# Computed work function and net spin moment per atom of films with (11-20) faces

This table collects calculated work function and net spin moment per atom for 10 films with (11-20) faces. The method throughout is PBEsol, and the program is Quantum ESPRESSO 7.5.

```
crystal          crystal structure                    film  work function (eV)  net moment per atom (μB)
Nb3V2N5(11-20)                   –   7 Å, V at the surface                4.13                     0.310
Sc2V(11-20)                  P-6m2                  11.7 Å                3.78                     0.503
LiFeO2(11-20)                 R-3m                   8.4 Å                4.29                     0.583
TiCrSb2(11-20)               P-3m1                   6.1 Å                4.34                     0.759
FeSe(11-20)              NiAs type                   5.6 Å                4.82                     0.808
AlCo3Ag2(11-20)                  –  8 Å, Al at the surface                4.33                     0.837
NbMnAs2(11-20)               P-3m1                   3.4 Å                5.00                     0.920
CrTe(11-20)              NiAs type                   8.1 Å                4.30                     1.887
FeCo2(11-20)                 P-3m1                   4.9 Å                4.37                     2.080
Mn2SeS(11-20)                 P3m1                   8.0 Å                4.67                     2.482
```

Broadly, the work function follows the net spin moment per atom: a larger net spin moment per atom mostly goes with a larger work function. CrTe(11-20) and FeSe(11-20) show an exception. The net spin moment per atom is larger for CrTe(11-20) (1.887 μB, against 0.808 μB for FeSe(11-20)), yet the work function of CrTe(11-20) is smaller: 4.30 eV against 4.82 eV. Comparing FeCo2(11-20) with NbMnAs2(11-20) gives one more exception: FeCo2(11-20) has a larger net spin moment per atom, 2.080 μB against 0.920 μB, yet a smaller work function, 4.37 eV against 5.00 eV. Of the crystals listed, Mn2SeS(11-20) has the largest net spin moment per atom, at 2.482 μB, and Nb3V2N5(11-20) has the smallest net spin moment per atom, at 0.310 μB.